**The maximum shift of a host atom and maximum atomic spin moment of point defects in crystals that contain gallium from calculation**

The table lists the maximum shift of a host atom and maximum atomic spin moment of 11 point defects in crystals that contain gallium, calculated with PBE in VASP 6.6.1.

| crystal | crystal structure | defect | max. shift of a host atom (Å) | max. spin moment of an atom (μB) |
|---|---|---|---|---|
| GaAlSb2 | R3m | Ga-on-Sb antisite (next to 3 Al and 1 Ga), cell of 28 atoms | 0.22 | 0.01 |
| Al5GaAsP5 | Pmm2 | P-on-Al antisite (next to 1 As and 3 P), cell of 24 atoms | 0.06 | 0.01 |
| AlGa4InSb6 | P3m1 | Ga vacancy (site 1 of 4), cell of 35 atoms | 0.35 | 0.07 |
| Al6GaBP8 | P-42m | P vacancy (next to 1 B), cell of 31 atoms | 0.57 | 0.11 |
| AlGa3InAs5 | R3m | Ga vacancy (site 3 of 3), cell of 29 atoms | 0.19 | 0.12 |
| Al3GaP4 | P-43m | P interstitial, cell of 33 atoms | 1.10 | 0.13 |
| Al3GaB2N6 | Cm | Al interstitial, cell of 37 atoms | 2.27 | 0.18 |
| GaAlP2 | P-4m2 | Ga-on-P antisite, cell of 32 atoms | 0.14 | 0.31 |
| Al5GaN6 | R3 | Al vacancy (site 3 of 3), cell of 47 atoms | 0.23 | 0.43 |
| GaAlN2 | P3m1 | Ga vacancy, cell of 35 atoms | 0.20 | 0.43 |
| GaN | wurtzite | Ga vacancy, cell of 35 atoms | 0.22 | 0.44 |

Knowing the maximum shift of a host atom of a crystal in this set says little about its maximum atomic spin moment. Among these crystals, the maximum shift of a host atom is largest for the Al interstitial in Al3GaB2N6 (2.27 Å) and smallest for the P-on-Al antisite in Al5GaAsP5 (0.06 Å).